Crystals of space group Pmn2_1 that contain nitrogen: mean nearest-neighbour distance, lattice parameter c, density and formation energy

The table lists mean nearest-neighbour distance, lattice parameter c, density and formation energy for 6 crystals of space group Pmn2_1 that contain nitrogen. All values were calculated with PBE in Quantum ESPRESSO 7.5.

```
crystal  mean nearest-neighbour distance (Å)  c (Å)  density (g/cm³)  formation energy (eV/atom)
In2AsN                                 2.309   6.37             6.09                       0.095
HfTiN                                  2.145   5.12             9.50                      -1.244
Ga2AsN                                 2.106   5.88             5.59                      -0.115
Nb2VN3                                 2.154   5.01             7.55                      -1.130
Nb4CN3                                 2.203   5.21             8.16                      -1.008
InAlN2                                 1.962   5.34             5.40                      -0.579
```

- For In2AsN the formation energy is 0.095 eV/atom, the highest value here. For HfTiN it is -1.244 eV/atom, the lowest value.
- In most cases, the crystal with the larger lattice parameter c also has the higher formation energy.
- The tendency does not hold for HfTiN and Nb2VN3. Here HfTiN has the larger lattice parameter c, 5.12 Å against 5.01 Å, but a lower formation energy, -1.244 eV/atom against -1.130 eV/atom.

PBE usually gives volumes slightly larger than measured, and so densities slightly too low.